# Shear modulus, longitudinal speed of sound and Debye temperature for a set of crystals that contain nitrogen

The table lists the shear modulus, longitudinal speed of sound and Debye temperature of 13 crystals that contain nitrogen, calculated with CHGNet 0.3.0 in the chgnet package.

| crystal | shear modulus (GPa) | longitudinal speed of sound (km/s) | elastic Debye temperature (K) |
|---|---|---|---|
| HfN (rock salt) | 45.0 | 4.74 | 269.78 |
| ScIn3N4 (R3m) | 24.4 | 4.86 | 273.73 |
| AlIn3N4 (R3m) | 22.5 | 4.95 | 265.64 |
| WN (WC type) | 72.2 | 5.25 | 330.10 |
| ZnGeN2 (P3m1) | 41.4 | 5.45 | 391.84 |
| AlGaIn2N4 (Pm) | 45.2 | 5.77 | 389.17 |
| Y3InN4 (Cmmm) | 49.4 | 5.80 | 385.29 |
| VN (rock salt) | 12.2 | 6.20 | 232.79 |
| InAlN2 (Pmn2_1) | 52.0 | 6.39 | 440.73 |
| ScN (rock salt) | 66.9 | 7.84 | 586.51 |
| Sc2AlN3 (Immm) | 78.8 | 8.06 | 658.52 |
| NbN (I4_1md) | 78.5 | 8.26 | 474.32 |
| Si3N4 (I-43d) | 123.2 | 10.65 | 931.29 |

The shear modulus ranges from 12.2 GPa for VN to 123.2 GPa for Si3N4. Crystals with a higher shear modulus tend to have a higher Debye temperature as well, though not without exception. The trend does not hold for WN and ZnGeN2. Although WN has the higher shear modulus, 72.2 GPa compared with 41.4 GPa, its Debye temperature of 330.10 K is lower than that of ZnGeN2, 391.84 K. Among the crystals, 5 contain indium. Their mean shear modulus is 38.7 GPa, while the other crystals have a mean of 64.8 GPa.